Point defects in crystals that contain sulfur, outward shift of the neighbours, gap between filled and empty levels and maximum shift of a host atom

For 11 point defects in crystals that contain sulfur, the table gives the outward shift of the neighbours, gap between filled and empty levels and maximum shift of a host atom as calculated with PBEsol in VASP 6.6.1.

| crystal | crystal structure | defect | mean outward shift of neighbours (Å) | gap between filled and empty levels (eV) | max. shift of a host atom (Å) |
|---|---|---|---|---|---|
| SnPbSeS | R3m | Sn vacancy, cell of 27 atoms | 0.100 | 0.00 | 0.2 |
| Pb4SeS3 | R-3m | Se-on-S antisite (site 1 of 2), cell of 32 atoms | 0.052 | 0.15 | 0.1 |
| Mg3HgTe3S | P3m1 | S vacancy, cell of 31 atoms | −0.056 | 0.85 | 0.6 |
| HfSeS | – | S-on-Se antisite, sheet, cell of 36 atoms | −0.018 | 1.05 | 0.0 |
| CoSbS | P2_13 | Sb-on-S antisite, cell of 24 atoms | 0.129 | 0.00 | 0.1 |
| InAgS2 | I-42d | In-on-Ag antisite, cell of 32 atoms | 0.204 | 0.00 | 0.2 |
| Cd2TeS | R3m | Te-on-S antisite, cell of 28 atoms | 0.221 | 0.13 | 0.2 |
| Cd3TeSeS | P3m1 | Se vacancy, −1.5% biaxial strain in the (0001) plane, cell of 23 atoms | −0.264 | 0.33 | 0.9 |
| Zn3SeS2 | P3m1 | S vacancy (site 1 of 4), cell of 35 atoms | −0.240 | 1.46 | 0.5 |
| Zn3Se2S | P3m1 | S-on-Se antisite (site 1 of 2), cell of 24 atoms | −0.082 | 1.35 | 0.1 |
| CdPb2SeS2 | P3m1 | S-on-Se antisite, cell of 24 atoms | −0.053 | 0.58 | 0.1 |

The outward shift of the neighbours tends to fall as the gap between filled and empty levels rises. The S-on-Se antisite in HfSeS and the Se vacancy in Cd3TeSeS run against this tendency. The S-on-Se antisite in HfSeS has the larger gap between filled and empty levels, 1.05 eV against 0.33 eV, but its outward shift of the neighbours, −0.018 Å, is larger than the −0.264 Å of the Se vacancy in Cd3TeSeS. The same deviation also occurs for the Te-on-S antisite in Cd2TeS and the Sn vacancy in SnPbSeS. With 0.13 eV, the Te-on-S antisite in Cd2TeS has the larger gap between filled and empty levels of the two (the Sn vacancy in SnPbSeS: 0.00 eV), yet its outward shift of the neighbours of 0.221 Å is larger than the 0.100 Å of the Sn vacancy in SnPbSeS. Of the crystals in the table, 7 contain selenium. Their mean outward shift of the neighbours is −0.072 Å, against 0.124 Å for the remaining ones. In the table, the Te-on-S antisite in Cd2TeS has the largest outward shift of the neighbours, at 0.221 Å, and the Se vacancy in Cd3TeSeS has the smallest outward shift of the neighbours, at −0.264 Å.